## Elastic constant C11 and density calculated for crystals of space group P-3m1

The values in the table were obtained from PBE calculations in the unnamed plane-wave code and cover the elastic constant C11 and density of 8 crystals of space group P-3m1.

| crystal | C11 (GPa) | density (g/cm³) |
|---|---|---|
| Cs4PtRuF12 | 23.12 | 4.8 |
| V2In4O7 | 51.66 | 4.7 |
| Mg2SnSe3 | 93.24 | 4.8 |
| BaSr2MgGe2O8 | 149.00 | 5.0 |
| HfNbAlC | 302.82 | 8.2 |
| Ti3Ta3Cu2Ru4 | 312.57 | 11.1 |
| NiCu3Pt2 | 332.49 | 13.3 |
| TaNbN2 | 494.66 | 11.5 |

In this set, the density was highest for NiCu3Pt2, with 13.3 g/cm³, and lowest for V2In4O7, with 4.7 g/cm³. The elastic constant C11 and the density mostly rose together: crystals with a higher elastic constant C11 generally showed a higher density. V2In4O7 did not follow this tendency. Its elastic constant C11 was higher than that of Cs4PtRuF12 (51.66 GPa against 23.12 GPa), yet its density was lower, at 4.7 g/cm³ against 4.8 g/cm³.